For 11 crystals of space group Pm-3, the lattice parameter a, Poisson's ratio and transverse speed of sound were calculated with SevenNet-l3i5 in SevenNet. The results are listed in the table below.

| crystal | a (Å) | Poisson's ratio | transverse speed of sound (km/s) |
|---|---|---|---|
| V6InSn | 4.9817 | 0.40 | 2.13 |
| NaScPd6O8 | 5.7901 | 0.40 | 2.11 |
| Ta6InSn | 5.3340 | 0.39 | 1.68 |
| Nb6InSn | 5.3398 | 0.38 | 2.22 |
| Nb6InPt | 5.2614 | 0.38 | 2.16 |
| V6AlP | 4.6972 | 0.37 | 2.89 |
| AlInMo6 | 5.0455 | 0.37 | 2.75 |
| Cr6FeNi | 4.5130 | 0.37 | 2.97 |
| Ta6FeNi | 5.1206 | 0.36 | 2.11 |
| AlW6Si | 5.0072 | 0.36 | 2.26 |
| FeNiW6 | 4.9477 | 0.33 | 2.29 |

Crystals with a higher transverse speed of sound tend to have a smaller lattice parameter a. Compare Nb6InSn (transverse speed of sound 2.22 km/s, lattice parameter a 5.3398 Å) with Ta6FeNi (transverse speed of sound 2.11 km/s, lattice parameter a 5.1206 Å). The transverse speed of sound is higher for Nb6InSn, but the lattice parameter a is larger, contrary to the tendency. Replacing one element by the element below it in the same group does not shift the lattice parameter a in a fixed direction: V6InSn 4.9817 Å, Nb6InSn 5.3398 Å, Ta6InSn 5.3340 Å. The mean lattice parameter a is 4.8604 Å for the 3 crystals that contain iron and 5.1821 Å for all others.